**Table of volume per atom, maximum zone-centre phonon frequency without LO shift, Poisson's ratio and formation energy for crystals of space group Pmma**

This table collects calculated values of volume per atom, maximum zone-centre phonon frequency without LO shift, Poisson's ratio and formation energy for 9 crystals of space group Pmma. The calculations used PBEsol as implemented in VASP 6.6.1.

| crystal | volume per atom (Å³) | max. phonon at Γ, no LO shift (cm⁻¹) | Poisson's ratio | formation energy (eV/atom) |
|---|---|---|---|---|
| TaVB4 | 8.438 | 950.76 | 0.201 | −0.7266 |
| IrMo | 14.538 | 227.18 | 0.262 | −0.3526 |
| IrW | 14.747 | 189.69 | 0.264 | −0.3172 |
| VPt | 13.774 | 266.47 | 0.288 | −0.5844 |
| NbPt | 15.870 | 214.42 | 0.295 | −0.6720 |
| TaPt | 15.943 | 180.92 | 0.306 | −0.6474 |
| PtRe | 14.603 | 185.40 | 0.318 | −0.0781 |
| CaPbO2 | 15.899 | 326.05 | 0.362 | −1.9960 |
| Nb3V | 16.419 | 244.05 | 0.408 | 0.0404 |

The Poisson's ratio is highest for Nb3V (0.408). It is lowest for TaVB4 (0.201). The volume per atom and the Poisson's ratio mostly rise together in this table.

Compare NbPt with PtRe. The volume per atom is 15.870 Å³ for NbPt and 14.603 Å³ for PtRe. The Poisson's ratio, however, is 0.295 for NbPt and 0.318 for PtRe, so it is lower for NbPt. Consider VPt 0.288, NbPt 0.295, TaPt 0.306. These crystals differ in a single element from one group, and their Poisson's ratio grows with every step down the group.